Here we list Poisson's ratio and estimated Vickers hardness for 8 crystals of space group P-4m2. The calculations used PET-MAD-S 1.6 and were run in UPET.

```
crystal   Poisson's ratio  estimated Vickers hardness (GPa)
In4Sb3As            0.292                              3.38
In2AsP              0.306                              4.06
SiGeC6              0.158                             37.95
Ga3InSb4            0.263                              3.93
Al2AsP              0.252                              6.59
InBSb2              0.288                              4.60
Ga2AsP              0.235                              6.79
AlGa3P4             0.243                              7.38
```

Among these crystals, the Poisson's ratio of In2AsP is highest, at 0.306. The Poisson's ratio of SiGeC6 is lowest, at 0.158. As a rule of thumb, a higher estimated Vickers hardness comes with a lower Poisson's ratio in this table. Some crystals do not follow it.

The trend does not hold for In2AsP and In4Sb3As. Estimated Vickers hardness: 4.06 GPa for In2AsP, 3.38 GPa for In4Sb3As. Poisson's ratio: 0.306 for In2AsP, 0.292 for In4Sb3As. So In2AsP has the higher estimated Vickers hardness, but its Poisson's ratio is higher. Going down the group for one element, the Poisson's ratio changes direction along the way: Al2AsP 0.252, Ga2AsP 0.235, In2AsP 0.306. Mean Poisson's ratio: 0.287 for the 4 crystals that contain indium, 0.222 for the others.